Results for point defects in crystals that contain oxygen: gap between filled and empty levels and maximum atomic spin moment

The table lists the gap between filled and empty levels and maximum atomic spin moment of 9 point defects in crystals that contain oxygen, calculated with HSE06 in the unnamed plane-wave code. The crystal structures had been relaxed with r2SCAN before these calculations.

| crystal | crystal structure | defect | gap between filled and empty levels (eV) | max. spin moment of an atom (μB) |
|---|---|---|---|---|
| CaCl2O4 | – | Cl vacancy, sheet, cell of 27 atoms | 2.88 | 0.347 |
| Si3GeO8 | C2 | B-doped, cell of 48 atoms | 1.25 | 0.339 |
| HfTi2VO8 | Pm | O vacancy (site 4 of 8), cell of 23 atoms | 1.42 | 1.392 |
| Mg6NiO8 | Fm-3m | Ni-on-Mg antisite, cell of 30 atoms | 2.54 | 1.735 |
| AlGa3O6 | R3 | Hg-doped, cell of 40 atoms | 0.00 | 0.183 |
| Ge2SnO6 | C2/c | Bi-doped, cell of 36 atoms | 1.06 | 0.194 |
| Nb2Cu3O8 | P-1 | Mo-doped, cell of 26 atoms | 0.55 | 0.757 |
| MgO2 | Pa-3 | Lu-doped, cell of 48 atoms | 0.00 | 0.076 |
| Zr3Hf3N4O6 | Cm | Zr vacancy (site 3 of 3), cell of 31 atoms | 1.14 | 1.163 |

Crystals with a larger gap between filled and empty levels mostly had a larger maximum atomic spin moment as well. Against this tendency, the maximum atomic spin moment of the Cl vacancy in CaCl2O4 (0.347 μB) was smaller than that of the O vacancy in HfTi2VO8 (1.392 μB), even though its gap between filled and empty levels was larger (2.88 eV against 1.42 eV). B-doped Si3GeO8 and Mo-doped Nb2Cu3O8 formed a further exception: B-doped Si3GeO8 had the larger gap between filled and empty levels of the two (1.25 eV against 0.55 eV), yet its maximum atomic spin moment of 0.339 μB was smaller than the 0.757 μB of Mo-doped Nb2Cu3O8.